For 6 films with (001) faces that contain silicon, the band gap and electron affinity were calculated with VASP at the r2SCAN level and are given in the table. Before the calculations, the structures were relaxed using PBE.

| crystal | crystal structure | film | band gap (eV) | electron affinity (eV) |
|---|---|---|---|---|
| SiO2(001) | P4_12_12 | 5.3 Å | 3.9 | 4.372 |
| SiGeO4(001) | P2_1/c | 9.4 Å | 3.2 | 4.304 |
| Si(001) | C2/m | 17.4 Å, H-capped | 1.0 | 4.021 |
| Si5Se2O8(001) | – | 9 Å, Se at the surface | 2.8 | 3.933 |
| Si2Ge(001) | C2/c | 16.2 Å, H-capped | 0.8 | 3.726 |
| Si3Ge(001) | C2/m | 6.7 Å, H-capped | 1.9 | 3.439 |

The electron affinity and the band gap tend to increase together: crystals with a larger electron affinity mostly have a larger band gap. This does not hold for Si(001) and Si5Se2O8(001): Si(001) has the larger electron affinity of the two, 4.021 eV compared with 3.933 eV, while its band gap of 1.0 eV is smaller than the 2.8 eV of Si5Se2O8(001). For the 3 crystals that contain oxygen, the mean band gap is 3.3 eV. The rest have a mean of 1.2 eV.